Each row gives band gap and surface energy for one of 15 films with (100) faces that contain sulfur. The numbers were calculated with PBEsol, using GPAW 26.7.0.

| crystal | crystal structure | film | band gap (eV) | surface energy (J/m²) |
|---|---|---|---|---|
| Ti2GaSeS2(100) | C2 | 7.1 Å | 0.000 | 0.64 |
| BaNiS2(100) | P4/nmm | 10.8 Å | 0.000 | 0.71 |
| ScCu2PS2(100) | I4/mmm | 3.7 Å | 0.000 | 0.81 |
| CuAgAs2S2(100) | Pmn2_1 | 7.6 Å | 0.000 | 0.43 |
| NbS2(100) | rutile | 15.0 Å | 0.000 | 0.56 |
| Ti2SeS(100) | Imm2 | 4.9 Å | 0.000 | 1.48 |
| PdSeS(100) | Pca2_1 | 8.7 Å | 0.000 | 0.62 |
| MgHg2Te2S(100) | Imm2 | 8.9 Å | 0.655 | 0.27 |
| GePbSeS(100) | Pmn2_1 | 8.1 Å | 0.840 | 0.28 |
| TiAg4S4(100) | I-42m | 11.8 Å | 0.855 | 0.54 |
| TlS(100) | I4/mcm | 3.8 Å | 0.983 | 0.22 |
| BaSeS3(100) | P2_1/m | 5.4 Å | 1.478 | 0.27 |
| Zn2CdSeS2(100) | I-4m2 | 9.9 Å | 1.712 | 0.45 |
| HgSO4(100) | Pmn2_1 | 6.6 Å | 1.912 | 0.31 |
| KHS(100) | P2_1/m | 8.4 Å | 2.997 | 0.23 |

On the whole, the surface energy is lower in crystals whose band gap is larger. Zn2CdSeS2(100) and MgHg2Te2S(100) go against this tendency. Zn2CdSeS2(100) has the larger band gap (1.712 eV against 0.655 eV), but its surface energy is higher (0.45 J/m² against 0.27 J/m²).